Maximum gap near the Fermi level and maximum atomic spin moment in point defects in crystals that contain oxygen

Using GPAW and the LDA method, we computed the maximum gap near the Fermi level and maximum atomic spin moment for 8 point defects in crystals that contain oxygen, and the table gathers them in one place. These calculations start from structures that had already been relaxed, using HSE06 rather than the method applied here.

```
crystal,crystal structure,defect,max. gap near the Fermi level (eV),max. spin moment of an atom (μB)
LaTaO4,Cmc2_1,"Sn-doped, cell of 24 atoms",3.1,0.4
KPH2O4,Fdd2,"Si-doped, cell of 32 atoms",4.8,0.3
SnO2,Pbcn,"Cd-doped, cell of 24 atoms",1.1,0.2
Li3PO4,Pmn2_1,"Br-doped, cell of 32 atoms",3.0,0.2
SiO2,P3_221,"Na-doped, cell of 27 atoms",2.7,0.3
YTaO4,C2/c,"Mo-doped, cell of 24 atoms",2.7,0.7
LiH3C3N3ClO3,R3m,"H vacancy, cell of 27 atoms",3.0,0.2
BiFeO3,R3c,"In-doped, cell of 40 atoms",0.7,3.6
```

In this table, the maximum atomic spin moment and the maximum gap near the Fermi level show no clear relation to each other. No crystal here exceeds Si-doped KPH2O4 in maximum gap near the Fermi level, which reaches 4.8 eV, and none falls below In-doped BiFeO3, at 0.7 eV.